**Comparing cohesive energy and bulk modulus among elemental crystals**

In this example we consider 6 elemental crystals. For each of them the cohesive energy and bulk modulus were calculated at the PBEsol level using the unnamed code, and the results are collected in the following table.

| crystal | structure | cohesive energy (eV/atom) | bulk modulus (GPa) |
|---|---|---|---|
| Hf | Im-3m | 6.9 | 107 |
| Sc | P6_222 | 4.4 | 53 |
| Ge | Fmmm | 4.0 | 77 |
| As | Cmce | 3.4 | 29 |
| Ca | bcc | 2.1 | 17 |
| Mg | R-3m | 1.7 | 37 |

There is a general tendency for the bulk modulus to be higher where the cohesive energy is higher. The trend does not hold for Sc and Ge. Although the cohesive energy of Sc is higher (4.4 eV/atom compared with 4.0 eV/atom), its bulk modulus of 53 GPa is lower than the 77 GPa of Ge. Of the crystals in the table, Hf has the highest cohesive energy, 6.9 eV/atom, and Mg has the lowest, 1.7 eV/atom.